## Computed net spin moments per atom in a set of crystals that contain nickel

Listed here are 9 crystals that contain nickel together with their net spin moments per atom. The values were computed with LDA in VASP 6.6.1. Structural relaxation had been carried out earlier with PBEsol, not with the method of these calculations. The mean atomic mass in the table is not a result of the calculations. It follows directly from the chemical formula. Not all of these crystals are known to be obtainable. Such calculations cannot decide this, and some exist only in calculation.

| crystal | net moment per atom (μB) | mean atomic mass (u) |
|---|---|---|
| Co3NiSiGe (P3m1) | 0.1 | 56.03 |
| MnCoNi6 (Amm2) | 1.0 | 58.25 |
| Co3NiSiSn (P3m1) | 0.0 | 63.71 |
| HfCoNiSi2 (I-4m2) | 0.0 | 70.46 |
| MnFe2Ni5Pd4 (Pmm2) | 1.2 | 73.81 |
| CoNiPd (P3m1) | 0.9 | 74.68 |
| Co2NiCu8Ag4Rh (P4mm) | 0.2 | 76.21 |
| Co3NiSiPb (P3m1) | 0.1 | 78.46 |
| Co2Ni2PdPt (P3m1) | 0.9 | 89.46 |

A plot of the net spin moment per atom against the mean atomic mass for these crystals would show no clear trend. The 4 crystals that contain silicon have a mean net spin moment per atom of 0.1 μB. The others have a mean of 0.8 μB.